All 7 crystals of space group Cmmm in the table were run through VASP with PBEsol to obtain their effective electron mass, volume per atom and density.

```
crystal       electron mass (mₑ)  volume per atom (Å³)  density (g/cm³)
Mg3CdH8                     0.38                10.411              2.6
HfSiGeSnO8                  0.34                10.436              7.0
Sr3HfTi2O9                  0.62                12.478              6.0
Ba2SrHfTi2O9                0.63                12.906              6.7
Cs3TaNb2O9                  0.39                13.770              7.3
Ca2OF2                      0.61                14.364              3.1
Sr2I2O                      0.65                29.816              5.0
```

Crystals with a larger volume per atom tend to have a larger effective electron mass as well, though not in every case. Compared with Sr3HfTi2O9, Cs3TaNb2O9 has a larger volume per atom, 13.770 Å³ against 12.478 Å³, and nevertheless a smaller effective electron mass, 0.39 mₑ against 0.62 mₑ. Those that contain strontium, 3 in number, average a volume per atom of 18.400 Å³. For the other crystals the mean is 12.245 Å³.